### A look at band gap and formation energy in crystals of space group I4_1/amd

For 6 crystals of space group I4_1/amd, we calculated the band gap and formation energy with SCAN, using VASP 6.6.1, and gathered the results in the table. Unlike the other properties, the mean atomic mass needs no calculation beyond simple arithmetic, since it comes straight from the formula.

| crystal | mean atomic mass (u) | band gap (eV) | formation energy (eV/atom) |
|---|---|---|---|
| Si2C | 22.7 | 0.000 | 0.18 |
| Si2Sn | 58.3 | 0.308 | 0.17 |
| Si2Ge | 42.9 | 0.677 | 0.01 |
| GeO2 | 34.9 | 3.082 | -1.79 |
| HfO2 | 70.2 | 5.016 | -3.89 |
| SiO2 | 20.0 | 7.159 | -2.89 |

A higher formation energy mostly comes with a smaller band gap. The trend does not hold for SiO2 and HfO2. With -2.89 eV/atom against -3.89 eV/atom, SiO2 is the one whose formation energy is higher, but its band gap is larger (7.159 eV against 5.016 eV). Among the 3 crystals that contain oxygen, the mean band gap is 5.086 eV. The remaining crystals average 0.328 eV.